Band gaps across crystals of space group P3m1

Take 9 crystals of space group P3m1. Their band gaps, as listed below, were obtained from G0W0@HSE06 calculations in VASP. The atoms were not relaxed in these runs. That step had been done before, with r2SCAN. Keep in mind that the mean atomic mass is not computed. It is fixed by the formula.

| crystal | mean atomic mass (u) | band gap (eV) |
|---|---|---|
| MgSnPbTe3 | 122.2 | 0.51 |
| MgSnPbSe3 | 97.9 | 0.62 |
| MgZn3Te2Se2 | 79.2 | 1.95 |
| MgSnPbS3 | 74.4 | 0.65 |
| MgZn2SeS2 | 49.7 | 3.46 |
| MgCd2O3 | 49.5 | 1.36 |
| Zn2BeSeS2 | 47.1 | 3.73 |
| MgZrN2 | 35.9 | 3.59 |
| MgTiN2 | 25.0 | 2.79 |

In the table, Zn2BeSeS2 has the largest band gap. That value is 3.73 eV. At the other end sits MgSnPbTe3, with 0.51 eV. The mean atomic mass and the band gap tend to go opposite ways. A higher mean atomic mass usually comes with a smaller band gap. There can be exceptions.

Zn2BeSeS2 and MgTiN2 break the pattern. The mean atomic mass of Zn2BeSeS2 is higher: 47.1 u against 25.0 u. But its band gap is larger: 3.73 eV against 2.79 eV. Now split the table. 3 crystals contain lead. Their mean band gap is 0.59 eV. The others average 2.81 eV.